We used Quantum ESPRESSO 7.5 with PBE to calculate the minimum direct gap and effective hole mass of 9 crystals that contain calcium. The table shows the values. The structures used here had been relaxed with PBEsol.

\begin{tabular}{lrrr}
\hline
crystal & structure & minimum direct gap (eV) & hole mass (mₑ) \\
\hline
CaPbF4 & R-3m & 4.965 & 4.6 \\
SrCaO2 & Pnma & 3.243 & 1.3 \\
CaHfMoO6 & P312 & 2.878 & 4.5 \\
CaMg2As2 & P-3m1 & 1.661 & 0.2 \\
CaPbTe2 & R-3m & 1.477 & 0.3 \\
Ca2ZnN2 & I4/mmm & 1.060 & 0.8 \\
CaLiSb & P4/nmm & 0.801 & 0.3 \\
CaZn2As2 & P-3m1 & 0.500 & 0.1 \\
CaCd2As2 & P-3m1 & 0.356 & 0.1 \\
\hline
\end{tabular}

In general, a larger minimum direct gap goes with a larger effective hole mass, with some exceptions. For CaMg2As2 and Ca2ZnN2 the order is not as expected. CaMg2As2 has a larger minimum direct gap (1.661 eV against 1.060 eV) and a smaller effective hole mass (0.2 mₑ against 0.8 mₑ). At 4.965 eV, the minimum direct gap of CaPbF4 is the largest in the set. The minimum direct gap of CaCd2As2 is the smallest, at 0.356 eV.